# The mean nearest-neighbour distance and density of crystals that contain indium from calculation

For 10 crystals that contain indium, the mean nearest-neighbour distance and density were computed at the PET-MAD-S 1.6 level with UPET. The values are given in the table. The mean atomic mass in the table was obtained directly from the formula and not from the calculations.

```
crystal,structure,mean nearest-neighbour distance (Å),mean atomic mass (u),density (g/cm³)
GaIn3Sb4,Pmm2,2.746,113,5.6
AlInPt,half-Heusler,2.676,112,9.5
Ga2InTl3C3,P-62m,2.430,100,8.5
Al2GaInSb4,P3m1,2.689,91,4.9
GaInCu2Se4,I-4,2.443,78,5.6
Rb2InAgBr3Cl3,Fmm2,2.828,74,4.0
GaIn2AsP2,Imm2,2.445,73,4.9
Sc5In2N7,Immm,2.245,39,5.6
Al2InBP4,P3m1,2.255,38,3.2
Al9Ga2InN12,P31m,1.906,28,4.2
```

A larger mean nearest-neighbour distance was, as a rule, accompanied by a higher mean atomic mass. The comparison of Rb2InAgBr3Cl3 with AlInPt ran counter to this: a mean nearest-neighbour distance of 2.828 Å against 2.676 Å came with a mean atomic mass of 74 u against 112 u, so the mean atomic mass of Rb2InAgBr3Cl3 was lower.

GaIn2AsP2 and Ga2InTl3C3 also departed from the trend. Although the mean nearest-neighbour distance of GaIn2AsP2 (2.445 Å) was larger than that of Ga2InTl3C3 (2.430 Å), the mean atomic mass of GaIn2AsP2 was lower, at 73 u compared with 100 u. The calculations placed Rb2InAgBr3Cl3 at the top of the range in mean nearest-neighbour distance, with 2.828 Å, and Al9Ga2InN12 at the bottom, with 1.906 Å.